The table below lists the surface energy and mean nearest-neighbour distance of 11 films with (010) faces. All values were calculated with MACE-MPA-0+D3(BJ) in MACE 0.3.16.

```
crystal,crystal structure,film,surface energy (J/m²),mean nearest-neighbour distance (Å)
Au2O3(010),Fdd2,6.4 Å,1.31,1.99
Na2PbO2(010),P2_12_12_1,13.5 Å,0.85,2.23
TiSiO4(010),Cmmm,12.5 Å,1.11,1.81
LaNbO4(010),C2/c,17.1 Å,1.17,1.98
NbVO5(010),Cm,9.2 Å,0.75,1.77
InS(010),Pnnm,21.3 Å,0.85,2.55
MgZnO2(010),Cm,8.3 Å,1.48,1.94
SrCa3O4(010),C2/m,6.9 Å,1.61,2.26
Al2GaP3(010),Imm2,11.6 Å,1.11,2.34
Mg5ZnO6(010),Cmmm,6.3 Å,1.23,2.11
TiPtSi(010),Pnma,3.8 Å,2.74,2.52
```

The surface energy did not follow the mean nearest-neighbour distance in any recognizable way among these crystals. The mean nearest-neighbour distance was almost equal for InS(010) (2.55 Å) and TiPtSi(010) (2.52 Å), whereas the surface energy was 0.85 J/m² for the former and 2.74 J/m² for the latter.